## The Fermi velocity and volume per atom of crystals that contain sulfur

For 14 crystals that contain sulfur, the table shows the Fermi velocity and volume per atom. These were obtained from TPSS calculations in VASP 6.6.1.

```json
[
  {"crystal": "CsIrS2 (R-3m)", "mean Fermi velocity (×10⁵ m/s)": 2.626, "volume per atom (Å³)": 26.3},
  {"crystal": "WS3 (ReO3 type)", "mean Fermi velocity (×10⁵ m/s)": 5.201, "volume per atom (Å³)": 25.6},
  {"crystal": "RbIrS2 (R-3m)", "mean Fermi velocity (×10⁵ m/s)": 2.397, "volume per atom (Å³)": 25.4},
  {"crystal": "Cd2TeS (P4/mmm)", "mean Fermi velocity (×10⁵ m/s)": 5.092, "volume per atom (Å³)": 24.6},
  {"crystal": "Hg2SeS (R-3m)", "mean Fermi velocity (×10⁵ m/s)": 5.229, "volume per atom (Å³)": 22.7},
  {"crystal": "CeS (rock salt)", "mean Fermi velocity (×10⁵ m/s)": 1.287, "volume per atom (Å³)": 22.7},
  {"crystal": "YS (rock salt)", "mean Fermi velocity (×10⁵ m/s)": 8.790, "volume per atom (Å³)": 21.0},
  {"crystal": "ScS (rock salt)", "mean Fermi velocity (×10⁵ m/s)": 7.380, "volume per atom (Å³)": 17.7},
  {"crystal": "TaS (NiAs type)", "mean Fermi velocity (×10⁵ m/s)": 6.116, "volume per atom (Å³)": 15.4},
  {"crystal": "TiS (NiAs type)", "mean Fermi velocity (×10⁵ m/s)": 2.666, "volume per atom (Å³)": 14.8},
  {"crystal": "Ni2SeS (R-3m)", "mean Fermi velocity (×10⁵ m/s)": 4.976, "volume per atom (Å³)": 14.1},
  {"crystal": "VS (NiAs type)", "mean Fermi velocity (×10⁵ m/s)": 3.476, "volume per atom (Å³)": 13.3},
  {"crystal": "NiS (NiAs type)", "mean Fermi velocity (×10⁵ m/s)": 3.364, "volume per atom (Å³)": 13.3},
  {"crystal": "CoS (NiAs type)", "mean Fermi velocity (×10⁵ m/s)": 3.091, "volume per atom (Å³)": 12.4}
]
```

Knowing the volume per atom of a crystal here says little about its Fermi velocity. At the top of the range in Fermi velocity stands YS, with 8.790 ×10⁵ m/s. At the bottom stands CeS, with 1.287 ×10⁵ m/s.